Computed band gap on the k-point mesh and lattice parameter a for crystals of space group P-31c

The table below collects the band gap on the k-point mesh and lattice parameter a for 9 crystals of space group P-31c, computed with PBE+U in VASP 6.6.1. Gaps under 0.1 eV are given as zero. The mean atomic mass column isn't a calculated result, since it simply follows from the formula.

```
crystal,gap on the k-point mesh (eV),a (Å),mean atomic mass (u)
NdCrSO6,2.9,4.95,36.03
SmCrTeO6,2.7,5.21,47.33
PrCrTeO6,2.7,5.23,46.28
LiCrAgF6,0.0,5.46,31.20
SrMnCuF6,0.0,5.51,35.57
CaVAgF6,2.3,5.71,34.76
BaCrAgF6,3.1,5.92,45.69
CaTlFeF6,2.8,5.97,46.03
TlCdFeF6,2.7,5.98,54.07
```

Here the lattice parameter a doesn't say much about the mean atomic mass, and the two don't line up in any clear way. Split the table into the 6 crystals that contain fluorine and the others, and the mean lattice parameter a is 5.76 Å for the first group and 5.13 Å for the second.